## Calculated formation energy, mean nearest-neighbour distance and density of crystals that contain copper

Take 11 crystals that contain copper. Their formation energy, mean nearest-neighbour distance and density, as listed below, were obtained from SevenNet-0 calculations in SevenNet. The mean atomic mass needs no calculation of this kind. You can read it off the formula.

| crystal | structure | mean atomic mass (u) | formation energy (eV/atom) | mean nearest-neighbour distance (Å) | density (g/cm³) |
|---|---|---|---|---|---|
| AlCuO2 | I-42d | 30.6 | -1.89 | 1.88 | 4.46 |
| CuAsF4 | R-3m | 35.7 | -1.50 | 2.21 | 4.74 |
| ZnCdCu2F8 | Cccm | 38.1 | -1.82 | 1.98 | 5.29 |
| AlCu | C2/m | 45.3 | -0.23 | 2.47 | 5.37 |
| Na4CuAuP2 | C2/m | 51.8 | -0.46 | 2.64 | 4.12 |
| AlCu3 | Pmmn | 54.4 | -0.20 | 2.58 | 7.28 |
| MnCu3 | Cmmm | 61.4 | 0.15 | 2.58 | 8.22 |
| Cu3Sn | P6_3/mmc | 77.3 | -0.01 | 2.64 | 8.87 |
| CuPTe2 | P-4m2 | 87.4 | 0.07 | 2.60 | 5.54 |
| In3Cu2Au2Sn | Pmm2 | 123.0 | -0.09 | 2.74 | 10.13 |
| Cu3Pt2Ir | P3m1 | 128.8 | -0.05 | 2.60 | 15.38 |

The mean atomic mass and the formation energy tend to move together. A higher mean atomic mass usually comes with a higher formation energy. There can be exceptions. In3Cu2Au2Sn and MnCu3 break the pattern. The mean atomic mass of In3Cu2Au2Sn is higher: 123.0 u against 61.4 u. But its formation energy is lower: -0.09 eV/atom against 0.15 eV/atom. Here is another exception. Cu3Pt2Ir has the higher mean atomic mass, 128.8 u against 87.4 u for CuPTe2. Still, its formation energy is lower: -0.05 eV/atom against 0.07 eV/atom. In the table, MnCu3 has the highest formation energy. That value is 0.15 eV/atom. At the other end sits AlCuO2, with -1.89 eV/atom.